# Table of volume per atom, basal-plane thermal expansion coefficient at 300 K and maximum zone-centre phonon frequency without LO shift for crystals that contain gallium

Calculations with PBEsol in VASP 6.6.1 yield the volume per atom, basal-plane thermal expansion coefficient at 300 K and maximum zone-centre phonon frequency without LO shift of 7 crystals that contain gallium, which the table collects. The mean atomic mass is not a result of the calculations but follows directly from the formula. The calculations say nothing about whether each of these crystals can be made. Some of them have so far existed only on paper.

| crystal | volume per atom (Å³) | basal-plane thermal expansion coefficient at 300 K (×10⁻⁶/K) | max. phonon at Γ, no LO shift (cm⁻¹) | mean atomic mass (u) |
|---|---|---|---|---|
| CaGaSnH (P3m1) | 19.57 | 14.84 | 1257.6 | 57 |
| GaAs (NiAs type) | 18.88 | 12.06 | 159.4 | 72 |
| CaGaGeH (P3m1) | 16.98 | 11.26 | 1187.5 | 46 |
| ScGaInN3 (P3m1) | 11.06 | 10.56 | 620.9 | 45 |
| GaInO2 (R-3m) | 12.68 | 10.16 | 615.9 | 54 |
| CaGaSiH (P3m1) | 16.49 | 9.14 | 1152.6 | 35 |
| Ga2PN (P3m1) | 15.52 | 7.64 | 561.6 | 46 |

In most cases, where the volume per atom is larger, the basal-plane thermal expansion coefficient at 300 K is larger too. Compare CaGaSiH and ScGaInN3: the first has the larger volume per atom, 16.49 Å³ against 11.06 Å³, but its basal-plane thermal expansion coefficient at 300 K is smaller, 9.14 ×10⁻⁶/K against 10.56 ×10⁻⁶/K.

For CaGaSiH 9.14 ×10⁻⁶/K, CaGaGeH 11.26 ×10⁻⁶/K, CaGaSnH 14.84 ×10⁻⁶/K, the basal-plane thermal expansion coefficient at 300 K increases each time the changing element is replaced by the one below it in the group. With 14.84 ×10⁻⁶/K, CaGaSnH has the largest basal-plane thermal expansion coefficient at 300 K of all, while the basal-plane thermal expansion coefficient at 300 K of Ga2PN, 7.64 ×10⁻⁶/K, is the smallest in the table.